**Table of bulk modulus, shear modulus and volume per atom for crystals that contain zinc**

The bulk modulus, shear modulus and volume per atom of 13 crystals that contain zinc are given in the table. All of them were obtained from calculations with Stillinger-Weber in LAMMPS.

| crystal | bulk modulus (GPa) | shear modulus (GPa) | volume per atom (Å³) |
|---|---|---|---|
| Zn4TeSe2S (P-42m) | 75.71 | 33 | 23.6 |
| Zn5Te2SeS2 (I-4m2) | 86.02 | 33 | 24.0 |
| Zn4Te2SeS (Pmm2) | 81.11 | 33 | 24.9 |
| Zn6TeSe5 (R3) | 70.10 | 32 | 23.8 |
| Zn6Se5S (Cm) | 70.17 | 30 | 22.3 |
| Zn2Cd4Te3S3 (C2) | 58.66 | 28 | 27.4 |
| ZnHgS2 (R3m) | 86.79 | 28 | 22.3 |
| Zn2CdHgSe3S (Pm) | 65.71 | 28 | 24.4 |
| Zn2Cd3Te2Se2S (Cm) | 57.75 | 27 | 27.2 |
| ZnCdHg2SeS3 (Pmm2) | 63.52 | 24 | 24.3 |
| ZnCd4HgTe3Se3 (Cm) | 50.66 | 24 | 29.8 |
| ZnHg5SeS5 (P2) | 65.63 | 22 | 24.7 |
| ZnCd4Te4Se (I-4m2) | 46.60 | 22 | 31.5 |

A similar volume per atom does not guarantee a similar bulk modulus. Zn5Te2SeS2 and ZnCdHg2SeS3 sit at 24.0 Å³ and 24.3 Å³, yet their bulk modulus values are 86.02 GPa and 63.52 GPa. The volume per atom and the bulk modulus mostly move in opposite directions here, with a larger volume per atom usually meaning a lower bulk modulus. The tendency does not hold for Zn5Te2SeS2 and Zn6Se5S. Although Zn5Te2SeS2 has a larger volume per atom (24.0 Å³ against 22.3 Å³), its bulk modulus (86.02 GPa) is higher than that of Zn6Se5S (70.17 GPa).